## The maximum shift of a host atom and defect formation energy of oxygen interstitials from calculation

Using the unnamed code, I obtained the maximum shift of a host atom and defect formation energy of 19 oxygen interstitials at the r2SCAN level. These calculated values are listed in the table.

```
crystal      crystal structure                                                                      defect  max. shift of a host atom (Å)  defect formation energy (eV)
Tl                         hcp    O interstitial, −1% biaxial strain in the (0001) plane, cell of 37 atoms                          0.096                          -1.1
FeNi                    P4/mmm                                            O interstitial, cell of 33 atoms                          0.151                           0.1
TaB                  rock salt                                            O interstitial, cell of 33 atoms                          0.183                           1.4
Ta2BP                     R-3m                                            O interstitial, cell of 29 atoms                          0.185                          -0.7
ScHf6N8                  Fm-3m                                            O interstitial, cell of 31 atoms                          0.194                           0.9
Ba2IrO4                 I4/mmm                                            O interstitial, cell of 36 atoms                          0.304                           1.3
Zr5HfN6                   P2/m                                            O interstitial, cell of 25 atoms                          0.305                          -0.6
Zr6Co4Si5Ge                 Cm                                            O interstitial, cell of 49 atoms                          0.357                          -4.3
GaB6As                      C2                                            O interstitial, cell of 33 atoms                          0.411                          -1.3
Ba6Bi3O2                I4/mmm                                            O interstitial, cell of 34 atoms                          0.427                          -2.1
Cu3Se2                 P-42_1m                                            O interstitial, cell of 31 atoms                          0.476                           0.1
NiSi                      Pmmn                                            O interstitial, cell of 33 atoms                          0.477                           0.6
MoN                   P6_3/mmc  O interstitial, −0.8% biaxial strain in the (0001) plane, cell of 33 atoms                          0.496                           3.0
CaAu5                    F-43m                                            O interstitial, cell of 25 atoms                          0.533                          -0.5
Sn2TeS3                   Ima2                                            O interstitial, cell of 25 atoms                          0.626                          -1.2
NaSb                    P2_1/c                                            O interstitial, cell of 33 atoms                          0.626                          -2.2
BaSrRu2O6                 Amm2                                            O interstitial, cell of 31 atoms                          0.734                           1.3
BaIr2O6                  P-31m                                            O interstitial, cell of 28 atoms                          0.881                           0.9
RbAsF6                     R-3                                            O interstitial, cell of 25 atoms                          0.913                           2.5
```

In this table I find no clear relation between the defect formation energy and the maximum shift of a host atom.